Calculations with MACE-MPA-0 in MACE gave change in volume per atom, substitution energy and distance to the site's neighbours for 11 gold-doped crystals that contain palladium. The table collects the results.

<table>
<tr><th>crystal</th><th>crystal structure</th><th>defect</th><th>change in volume (%)</th><th>substitution energy (eV)</th><th>mean distance to neighbours (Å)</th></tr>
<tr><td>BaPd2</td><td>cubic Laves</td><td>Au-doped, cell of 24 atoms</td><td>0.20</td><td>-0.23</td><td>2.8834</td></tr>
<tr><td>HfPd2</td><td>I4/mmm</td><td>Au-doped, cell of 27 atoms</td><td>0.44</td><td>-0.01</td><td>2.8858</td></tr>
<tr><td>Y3Pd4</td><td>R-3</td><td>Au-doped, cell of 28 atoms</td><td>0.49</td><td>0.15</td><td>3.0036</td></tr>
<tr><td>Cu3Pd</td><td>Cu3Au type</td><td>Au-doped, cell of 32 atoms</td><td>0.64</td><td>0.27</td><td>2.6610</td></tr>
<tr><td>Cu4Pd</td><td>C2/m</td><td>Au-doped, cell of 30 atoms</td><td>0.69</td><td>0.31</td><td>2.6598</td></tr>
<tr><td>LiPd2Sn</td><td>Heusler</td><td>Au-doped, cell of 32 atoms</td><td>0.87</td><td>0.61</td><td>2.7784</td></tr>
<tr><td>PdSe2</td><td>Pa-3</td><td>Au-doped, cell of 24 atoms</td><td>2.07</td><td>0.91</td><td>2.7429</td></tr>
<tr><td>Pd2Si</td><td>antifluorite</td><td>Au-doped, cell of 24 atoms</td><td>0.91</td><td>1.09</td><td>2.5282</td></tr>
<tr><td>AlPd</td><td>CsCl type</td><td>Au-doped, cell of 32 atoms</td><td>0.70</td><td>1.13</td><td>2.6938</td></tr>
<tr><td>PdPt3Si4</td><td>Pm</td><td>Au-doped, cell of 32 atoms</td><td>0.80</td><td>1.58</td><td>2.7156</td></tr>
<tr><td>Mg2Pd3O8</td><td>P6_3mc</td><td>Au-doped, cell of 26 atoms</td><td>1.54</td><td>1.79</td><td>2.1913</td></tr>
</table>

The change in volume per atom ranges from 0.20 % for Au-doped BaPd2 to 2.07 % for Au-doped PdSe2. The table shows a tendency. As the change in volume per atom grows, the substitution energy mostly grows as well. One exception is Au-doped PdSe2. Its change in volume per atom of 2.07 % exceeds the 0.80 % of Au-doped PdPt3Si4. Its substitution energy, 0.91 eV, is nevertheless lower than the 1.58 eV of Au-doped PdPt3Si4. Au-doped LiPd2Sn and Au-doped AlPd form another exception. Au-doped LiPd2Sn has the larger change in volume per atom of the two, at 0.87 % against 0.70 %. Its substitution energy, however, is lower than that of Au-doped AlPd, at 0.61 eV against 1.13 eV. Compare Au-doped Cu4Pd and Au-doped AlPd. Their change in volume per atom is almost equal: 0.69 % and 0.70 %. Their substitution energy is not: 0.31 eV and 1.13 eV. Defect energies are given for neutral defects. The reference for exchanged atoms is the pure elements.